We ran rVV10 calculations in Quantum ESPRESSO on 14 crystals that contain antimony and collected their minimum direct gaps in the table below. We list the mean atomic mass for reference only, since it comes from the formula and not from the calculations.

```
crystal,structure,minimum direct gap (eV),mean atomic mass (u)
ScGe2SbS5,P3m1,0.867,52
GeBi2Sb2Te7,P3m1,0.234,136
Li3Sb,Fm-3m,2.241,36
SnBiSbS4,R3m,0.482,83
Sc3GeSbSe7,P3m1,0.902,74
GeBi3SbTe7,P3m1,0.316,143
TiCoSb,half-Heusler,1.673,76
GeBi2Sb2Te7,P-3m1,0.265,136
GeBi2Sb2S7,P3m1,0.489,80
SnBiSbTe4,R3m,0.198,137
ScGe2SbSe5,P3m1,0.673,79
In3GeSbS7,P3m1,0.852,64
GeSb2Te2Se2,R3m,0.399,104
B6SbN5,R32,0.927,21
```

If you sort by minimum direct gap, you will see the mean atomic mass fall as the minimum direct gap rises for most of the crystals, though not for every one. Take TiCoSb (minimum direct gap 1.673 eV, mean atomic mass 76 u) and ScGe2SbS5 (minimum direct gap 0.867 eV, mean atomic mass 52 u). The first has the larger minimum direct gap, but its mean atomic mass is higher, which goes against the trend. GeBi3SbTe7 and GeBi2Sb2Te7 (P3m1) are another exception: GeBi3SbTe7 has the larger minimum direct gap (0.316 eV against 0.234 eV), yet its mean atomic mass is higher (143 u against 136 u). No crystal in the table has a minimum direct gap above that of Li3Sb (2.241 eV) or below that of SnBiSbTe4 (0.198 eV). Split the table in two: the 6 crystals that contain bismuth average 0.331 eV in minimum direct gap, and the rest average 1.067 eV.